## The bulk modulus, longitudinal speed of sound, Poisson's ratio and Debye temperature of crystals that contain tin

For this report I calculated the bulk modulus, longitudinal speed of sound, Poisson's ratio and Debye temperature of 10 crystals that contain tin, using PET-OMAD-S in UPET, and the results are gathered in the table below.

<table>
<tr><th>crystal</th><th>structure</th><th>bulk modulus (GPa)</th><th>longitudinal speed of sound (km/s)</th><th>Poisson's ratio</th><th>elastic Debye temperature (K)</th></tr>
<tr><td>TiAl2WSn2</td><td>Cc</td><td>90.2</td><td>4.512</td><td>0.28</td><td>305.4</td></tr>
<tr><td>CdSn5S6</td><td>C2/m</td><td>59.2</td><td>4.032</td><td>0.34</td><td>234.1</td></tr>
<tr><td>Na2MgSnSe4</td><td>C2/m</td><td>38.2</td><td>3.913</td><td>0.25</td><td>263.3</td></tr>
<tr><td>Li2CdGe2Sn</td><td>R3m</td><td>44.5</td><td>3.746</td><td>0.29</td><td>244.1</td></tr>
<tr><td>Lu3In2Pt3Sn</td><td>Amm2</td><td>110.8</td><td>3.537</td><td>0.33</td><td>215.8</td></tr>
<tr><td>GeSn2Te2Se</td><td>P-3m1</td><td>47.3</td><td>3.512</td><td>0.28</td><td>213.0</td></tr>
<tr><td>TiSn3Te2Se2S4</td><td>C2/m</td><td>37.3</td><td>3.410</td><td>0.30</td><td>207.7</td></tr>
<tr><td>Cu2Au3Sn</td><td>P1</td><td>121.6</td><td>3.195</td><td>0.43</td><td>150.8</td></tr>
<tr><td>ZrPtSn2Se8</td><td>C2/m</td><td>30.4</td><td>2.966</td><td>0.23</td><td>197.5</td></tr>
<tr><td>GeSnSe4</td><td>I-4</td><td>13.4</td><td>2.263</td><td>0.22</td><td>146.4</td></tr>
</table>

Of the crystals in the table, Cu2Au3Sn has the highest Poisson's ratio (0.43) and GeSnSe4 has the lowest Poisson's ratio (0.22). The data suggest that the Poisson's ratio tends to increase with the bulk modulus, even if not every crystal follows this. TiAl2WSn2 goes against this. Its bulk modulus is higher than that of TiSn3Te2Se2S4 (90.2 GPa against 37.3 GPa), yet its Poisson's ratio is lower (0.28 against 0.30). The 5 crystals that contain selenium have a mean Poisson's ratio of 0.26, whereas the others have a mean of 0.33.